# Computed surface energy and mean nearest-neighbour distance for films with (11-20) faces

The table below gives the surface energy and mean nearest-neighbour distance for 14 films with (11-20) faces, all of them calculated with PET-OMat-S in UPET.

```
crystal          crystal structure    film  surface energy (J/m²)  mean nearest-neighbour distance (Å)
La2BiSb(11-20)                R-3m   4.6 Å                  0.716                               3.1176
InBiTe2(11-20)                R-3m   4.5 Å                  0.171                               3.0015
CuAg(11-20)                   P3m1   8.2 Å                  0.962                               2.5477
Al2GaAs3(11-20)               P3m1   8.0 Å                  0.655                               2.4597
InAgS2(11-20)                 P3m1   4.1 Å                  0.153                               2.4280
BaCaF4(11-20)                 R-3m   6.2 Å                  0.394                               2.3926
AlP(11-20)                wurtzite  17.4 Å                  0.799                               2.3598
NiS(11-20)                     R3m  18.8 Å                  0.477                               2.2154
Ti2CS(11-20)              P6_3/mmc   7.9 Å                  2.154                               2.1705
NaGeN(11-20)                P6_3mc   9.3 Å                  0.655                               2.0797
TaWN2(11-20)                  P3m1   7.6 Å                  1.081                               2.0038
WSiC2(11-20)                   R3m   9.3 Å                  1.915                               1.8981
TiSiC2(11-20)               P6_3mc   6.3 Å                  1.678                               1.8716
BN(11-20)                 wurtzite   7.7 Å                  2.263                               1.4990
```

Crystals with a larger mean nearest-neighbour distance tend to have a lower surface energy, although the trend is not strict. An exception is CuAg(11-20): its mean nearest-neighbour distance of 2.5477 Å is larger than that of NiS(11-20) (2.2154 Å), but its surface energy is higher, 0.962 J/m² compared with 0.477 J/m².

I find the highest surface energy for BN(11-20) (2.263 J/m²) and the lowest surface energy for InAgS2(11-20) (0.153 J/m²). Of the crystals in the table, 3 contain carbon. Their surface energy averages 1.916 J/m², against 0.757 J/m² for all others.